### A table of ionisation energy and minimum direct gap for single layers

We calculated the ionisation energy and minimum direct gap of 9 single layers with LDA, using GPAW 26.7.0, and list them in the table. The calculations use crystal structures that had already been relaxed with another method, PBE.

```
crystal      ionisation energy (eV)  minimum direct gap (eV)
Sb2Te3                        4.987                      0.8
Sb2Se3                        5.270                      0.8
BiSb3Te4Se2                   5.381                      0.9
Sb2S3                         5.568                      1.2
GeO                           5.669                      1.9
PbO                           4.846                      2.4
SnO                           5.592                      2.9
ZnCdCl4                       8.112                      3.9
MgCdCl4                       8.278                      4.0
```

The highest ionisation energy belongs to MgCdCl4 (8.278 eV) and the lowest to PbO (4.846 eV). Crystals with a higher ionisation energy tend to have a larger minimum direct gap as well. One exception is BiSb3Te4Se2, which has a higher ionisation energy than PbO (5.381 eV against 4.846 eV) but a smaller minimum direct gap (0.9 eV against 2.4 eV).